### Calculated outward shift of the neighbours and maximum shift of a host atom for point defects in crystals that contain copper

For 8 point defects in crystals that contain copper we calculated outward shift of the neighbours and maximum shift of a host atom with PBE, using VASP, and collected the results in the table.

| crystal | crystal structure | defect | mean outward shift of neighbours (Å) | max. shift of a host atom (Å) |
|---|---|---|---|---|
| Cu3P | P-3c1 | Cu vacancy (next to 3 P), cell of 23 atoms | −0.07 | 0.07 |
| InCu3O2 | R-3m | In vacancy, cell of 23 atoms | 0.04 | 0.04 |
| LiCu3 | I4/mmm | Cu vacancy (site 2 of 2), cell of 31 atoms | −0.01 | 0.12 |
| Ba2Ca2Cu3HgO8 | P4/mmm | Cu vacancy (site 2 of 2), cell of 31 atoms | 0.12 | 0.12 |
| Mg2CuAgSb2 | R3m | Sb-on-Ag antisite, cell of 24 atoms | 0.16 | 0.42 |
| Co2CuS4 | spinel | Cu-on-S antisite, cell of 28 atoms | 0.15 | 0.39 |
| CuAuO | Cmme | Au-on-Cu antisite, cell of 24 atoms | 0.18 | 0.19 |
| AlNiCu | P3m1 | Ni vacancy, cell of 26 atoms | 0.00 | 0.07 |

There is a tendency for the maximum shift of a host atom to be larger in crystals whose outward shift of the neighbours is larger. The tendency does not hold for the In vacancy in InCu3O2 and the Cu vacancy in LiCu3. The outward shift of the neighbours of the In vacancy in InCu3O2 is larger, at 0.04 Å against −0.01 Å, but its maximum shift of a host atom is smaller: 0.04 Å against 0.12 Å. The Sb-on-Ag antisite in Mg2CuAgSb2 tops the table in maximum shift of a host atom with 0.42 Å, while the In vacancy in InCu3O2 comes last with 0.04 Å.